### Ionisation energy, electron affinity and band gap of single layers

The table contains 6 single layers. For each crystal it shows the ionisation energy, electron affinity and band gap, calculated with LDA in VASP. The crystal structures were relaxed beforehand with a different method, PBE+D3(BJ).

\begin{tabular}{lrrr}
\hline
crystal & ionisation energy (eV) & electron affinity (eV) & band gap (eV) \\
\hline
ZrSn3Se8 & 6.2 & 6.005 & 0.1 \\
CuI & 5.0 & 3.032 & 2.0 \\
MgCdCl4 & 8.1 & 4.024 & 4.1 \\
ZrSe3 & 5.4 & 5.215 & 0.2 \\
CdCl2 & 8.2 & 4.465 & 3.7 \\
NaNbCl6 & 7.8 & 5.593 & 2.2 \\
\hline
\end{tabular}

The table shows a tendency for the band gap to increase with the ionisation energy. Some crystals do not fit this tendency. ZrSn3Se8 and CuI do not follow this tendency. ZrSn3Se8 has the higher ionisation energy (6.2 eV against 5.0 eV), but its band gap is smaller (0.1 eV against 2.0 eV). Among these crystals, the band gap ranges from 0.1 eV for ZrSn3Se8 to 4.1 eV for MgCdCl4.